The densities of states near the Fermi level of crystals of space group P4/nmm that contain bismuth, calculated

For 6 crystals of space group P4/nmm that contain bismuth, the table shows densities of states near the Fermi level. These are results of r2SCAN calculations run in VASP. Relaxation of the structures was done first, with PBEsol. The column of mean atomic mass needs no calculation, only the formula.

| crystal | DOS within 0.2 eV of the Fermi level (states/eV per atom) | mean atomic mass (u) |
|---|---|---|
| InBi | 0.258 | 161.90 |
| LiLaBi2 | 0.276 | 140.95 |
| In2BiF | 0.242 | 114.40 |
| BaMgBiCl | 0.221 | 101.52 |
| Na2YBiSb | 0.137 | 93.13 |
| Na2ScBiSb | 0.830 | 84.34 |

Na2ScBiSb has the highest density of states near the Fermi level in the table, at 0.830 states/eV per atom, and Na2YBiSb the lowest, at 0.137 states/eV per atom. The mean atomic mass and the density of states near the Fermi level appear unrelated across this table.